### Substitution energy and maximum gap near the Fermi level of point defects in crystals that contain selenium

The table below lists the substitution energy and maximum gap near the Fermi level of 11 point defects in crystals that contain selenium, all calculated with PBEsol in VASP.

| crystal | crystal structure | defect | substitution energy (eV) | max. gap near the Fermi level (eV) |
|---|---|---|---|---|
| ZrSe2 | – | Bi-doped, sheet, cell of 36 atoms | 3.797 | 0.505 |
| La2SeO2 | P-3m1 | Ti-doped, cell of 30 atoms | 3.470 | 1.924 |
| Mg4Te2SeS | Amm2 | I-doped, cell of 32 atoms | 1.875 | 1.746 |
| Zn5TeSe2S2 | Imm2 | P-doped, cell of 30 atoms | 1.781 | 1.188 |
| GaSe | – | Pb-doped, sheet, cell of 36 atoms | 1.579 | 1.047 |
| Pb6Te5Se | P-3m1 | Sb-doped, cell of 36 atoms | 1.207 | 0.393 |
| Mn2SeS | R-3m | I-doped, cell of 28 atoms | 0.832 | 0.439 |
| Mg2GaCuSe4 | I-42m | Cl-doped, cell of 40 atoms | 0.402 | 0.588 |
| Mg2Hg2SeS3 | Fmm2 | Br-doped, cell of 32 atoms | 0.300 | 0.870 |
| Bi2Sb2Te3Se3 | – | Br-doped, sheet, cell of 20 atoms | -0.367 | 0.365 |
| TiSn3Se2S6 | Cm | Br-doped, cell of 24 atoms | -1.009 | 0.359 |

Of all the crystals here, Br-doped TiSn3Se2S6 has the smallest maximum gap near the Fermi level, 0.359 eV, and Ti-doped La2SeO2 the largest, 1.924 eV. As a rule, though with exceptions, the substitution energy is higher where the maximum gap near the Fermi level is larger. Compare P-doped Zn5TeSe2S2 and Bi-doped ZrSe2: P-doped Zn5TeSe2S2 has a maximum gap near the Fermi level of 1.188 eV and Bi-doped ZrSe2 one of 0.505 eV, so P-doped Zn5TeSe2S2 has the larger maximum gap near the Fermi level. Its substitution energy is lower, though: 1.781 eV for P-doped Zn5TeSe2S2, 3.797 eV for Bi-doped ZrSe2.

Defect energies are given for neutral defects, with atoms exchanged with the pure elements.